**Films with (100) faces, with electron affinity and band gap**

Below are 13 films with (100) faces, each with its electron affinity and band gap as calculated with r2SCAN in the unnamed plane-wave code.

| crystal | crystal structure | film | electron affinity (eV) | band gap (eV) |
|---|---|---|---|---|
| Sc2GaN3(100) | Cmc2_1 | 5.4 Å | 1.9 | 1.359 |
| Li2GeO3(100) | Cmc2_1 | 14.5 Å | 2.0 | 4.501 |
| BaCdPF(100) | P4/nmm | 10.9 Å | 2.5 | 1.244 |
| YSc2InN4(100) | I-4m2 | 6.9 Å | 2.6 | 1.187 |
| Sr2MgSb2(100) | Cmc2_1 | 9.5 Å | 2.9 | 0.919 |
| Zn4BeTe2Se3(100) | Imm2 | 4.0 Å | 3.0 | 2.544 |
| Si5C(100) | I-4m2 | 3.6 Å, H-capped | 3.3 | 1.168 |
| AlGaO3(100) | C2/m | 6.0 Å | 3.5 | 4.024 |
| GeSn4Te5(100) | I4 | 19.7 Å | 3.7 | 0.803 |
| GaAlAs2(100) | Pmn2_1 | 12.2 Å | 4.1 | 1.304 |
| AlCu2BS4(100) | I-4 | 7.6 Å | 4.2 | 1.459 |
| SiGeO4(100) | Cmmm | 15.3 Å | 4.7 | 3.662 |
| WO3(100) | P4/ncc | 7.9 Å | 6.5 | 2.472 |

Sorting by band gap does not bring the electron affinity into any clear order.